### Crystals that contain cobalt: calculated Fermi velocity and density of states near the Fermi level

Calculations with PBE in FLEUR have given us the Fermi velocity and density of states near the Fermi level of 7 crystals that contain cobalt, which are set out in the table below. We took the crystal structures as relaxed earlier with PBEsol. We list the mean atomic mass only for reference, since it follows from the chemical formula and not from the calculations.

| crystal | structure | mean atomic mass (u) | mean Fermi velocity (×10⁵ m/s) | DOS within 0.2 eV of the Fermi level (states/eV per atom) |
|---|---|---|---|---|
| CoCuRu | P3m1 | 74.5 | 2.89 | 1.3 |
| CoAu2Rh | C2/m | 138.9 | 2.82 | 1.2 |
| CoPt | R-3m | 127.0 | 4.08 | 1.0 |
| CoCu3 | Cu3Au type | 62.4 | 2.29 | 1.0 |
| TiAlCoPt | P4mm | 82.2 | 2.92 | 0.8 |
| NbAlCoCu | P4mm | 60.6 | 3.62 | 0.6 |
| CoRuSi2 | P4/mmm | 54.0 | 3.91 | 0.5 |

Of all the entries, CoCuRu shows the highest density of states near the Fermi level, namely 1.3 states/eV per atom, and CoRuSi2 the lowest, namely 0.5 states/eV per atom. The table suggests that a higher density of states near the Fermi level goes, more often than not, with a higher mean atomic mass. Against this trend, CoCuRu combines a higher density of states near the Fermi level than CoPt (1.3 states/eV per atom versus 1.0 states/eV per atom) with a mean atomic mass that is lower (74.5 u versus 127.0 u).